Results of a calculation of ionisation energy, band gap and electron affinity for films that contain indium

The table below lists the ionisation energy, band gap and electron affinity of 13 films that contain indium, all of which were calculated with SCAN in VASP. The crystal structures were taken from an earlier relaxation with PBE.

```
crystal            crystal structure                     film  ionisation energy (eV)  band gap (eV)  electron affinity (eV)
AlInBiSb(11-20)                  R3m                    4.6 Å                     4.9            1.1                   3.831
YScInN3(010)                       –    7 Å, Y at the surface                     4.0            1.6                   2.482
AlInSbAs(11-20)                  R3m                    4.4 Å                     5.3            1.7                   3.684
InAlSb2(11-20)                   R3m                    9.1 Å                     4.9            1.0                   3.950
La2YSc3In3N9(010)                  –   7 Å, La at the surface                     3.5            1.6                   1.895
Li4In2Te3(111)                     –  11 Å, In at the surface                     4.7            2.0                   2.755
InAs(110)                zinc blende                   10.9 Å                     5.0            0.7                   4.300
Sc3InN4(010)                  P2_1/m                    4.9 Å                     3.8            0.6                   3.188
GaInSb2(11-20)                  P3m1                    4.5 Å                     5.2            1.4                   3.771
InSb(110)                          –   9 Å, Sb at the surface                     4.7            0.7                   3.961
GaInAsP(11-20)                   R3m                    8.3 Å                     5.3            1.4                   3.931
GaInN2(11-20)                      –   7 Å, Ga at the surface                     5.9            1.0                   4.914
Ga3InO6(100)                       –  12 Å, In at the surface                     7.1            2.5                   4.599
```

Of all the crystals listed, Ga3InO6(100) shows the highest ionisation energy (7.1 eV) and La2YSc3In3N9(010) the lowest (3.5 eV). Crystals with a larger electron affinity tend to have a higher ionisation energy as well, although the trend is not strict.

One pair that departs from this trend is InSb(110) and AlInSbAs(11-20). Although the electron affinity of InSb(110) is larger (3.961 eV compared with 3.684 eV), its ionisation energy of 4.7 eV is lower than the 5.3 eV found for AlInSbAs(11-20). A second departure from this tendency appears for InAlSb2(11-20) and GaInSb2(11-20): although InAlSb2(11-20) has the larger electron affinity (3.950 eV against 3.771 eV), its ionisation energy of 4.9 eV is lower than the 5.2 eV found for GaInSb2(11-20). The mean ionisation energy amounts to 3.8 eV among the 3 crystals that contain scandium and to 5.3 eV among the remaining ones.